**Calculated Debye temperature, mean nearest-neighbour distance, shear modulus and Poisson's ratio for a set of crystals of space group P4/mmm**

The table below lists the Debye temperature, mean nearest-neighbour distance, shear modulus and Poisson's ratio of 13 crystals of space group P4/mmm, calculated with PET-OMat-S in UPET.

```
crystal      elastic Debye temperature (K)  mean nearest-neighbour distance (Å)  shear modulus (GPa)  Poisson's ratio
BaSrHf2O6                            481.8                               2.2557                 98.2           0.2451
Mn2Ni5Pt                             429.8                               2.5270                 91.6           0.2682
Al6Ni3PtRu2                          457.2                               2.5474                 81.8           0.2933
CoIr                                 421.9                               2.5947                146.7           0.2288
Fe2NiPt                              389.6                               2.6005                 90.0           0.2786
TiNb4Ru5                             336.4                               2.7263                 61.4           0.3732
TiAl5Rh                              518.9                               2.5923                 65.7           0.2626
InPd2Sb                              148.6                               2.9079                 13.5           0.4380
MoTe2O9                              692.1                               1.9069                128.6           0.1841
TaFePb2O6                            406.3                               2.1384                 78.2           0.2886
Li5MoP2N                             618.4                               2.1636                 58.0           0.2131
ZrTiPb2O6                            448.6                               2.1753                 82.7           0.2811
Ta2Cu                                216.8                               2.6010                 37.2           0.3949
```

InPd2Sb and CoIr mark the lower and upper limits of the shear modulus, with 13.5 GPa and 146.7 GPa respectively. Crystals with a higher shear modulus tend to have a lower Poisson's ratio, though not without exceptions. Compare Fe2NiPt and Li5MoP2N. The shear modulus of Fe2NiPt (90.0 GPa) is higher than that of Li5MoP2N (58.0 GPa), but the Poisson's ratio of Fe2NiPt (0.2786) is higher than that of Li5MoP2N (0.2131). The tendency fails for ZrTiPb2O6 and TiAl5Rh as well. Although ZrTiPb2O6 is the one with the higher shear modulus, at 82.7 GPa versus 65.7 GPa, its Poisson's ratio of 0.2811 is higher than the 0.2626 of TiAl5Rh.